**Mean nearest-neighbour distance and density for crystals of space group Cm**

We calculated the mean nearest-neighbour distance and density of 11 crystals of space group Cm with r2SCAN, using the unnamed plane-wave code, and the results are listed below. The mean atomic mass in the table is not a calculated result. It follows directly from the formula.

| crystal | mean atomic mass (u) | mean nearest-neighbour distance (Å) | density (g/cm³) |
|---|---|---|---|
| Zr4Hf2C3N3 | 67 | 2.29 | 8.932 |
| AlGaSb4N6 | 56 | 1.97 | 4.926 |
| ZnHg2Te2S | 126 | 2.52 | 7.030 |
| Al2InSb3 | 89 | 2.69 | 4.730 |
| Li4Co3OF8 | 23 | 1.99 | 4.133 |
| Co3NiRuSi10 | 41 | 2.30 | 5.243 |
| Ta3WSi4Ge4 | 94 | 2.68 | 10.419 |
| Al3Ga3AsP5 | 43 | 2.37 | 3.459 |
| Si3Ge4Sn | 62 | 2.43 | 4.441 |
| Sn5SbAs6 | 97 | 2.66 | 6.176 |
| Al2Ga2AsP3 | 45 | 2.37 | 3.572 |

The largest mean nearest-neighbour distance in the table belongs to Al2InSb3 (2.69 Å). The smallest mean nearest-neighbour distance belongs to AlGaSb4N6 (1.97 Å). On the whole, a larger mean nearest-neighbour distance goes with a higher mean atomic mass in this table. Expect some exceptions. An example that breaks the pattern: Al2InSb3 (mean nearest-neighbour distance 2.69 Å, mean atomic mass 89 u) and ZnHg2Te2S (mean nearest-neighbour distance 2.52 Å, mean atomic mass 126 u). Although the mean nearest-neighbour distance of Al2InSb3 is larger, its mean atomic mass is lower. We see the same kind of exception with Co3NiRuSi10 and AlGaSb4N6. With 2.30 Å, Co3NiRuSi10 has a larger mean nearest-neighbour distance than AlGaSb4N6 at 1.97 Å, but Co3NiRuSi10 has a mean atomic mass of 41 u, which is lower than the 56 u found for AlGaSb4N6.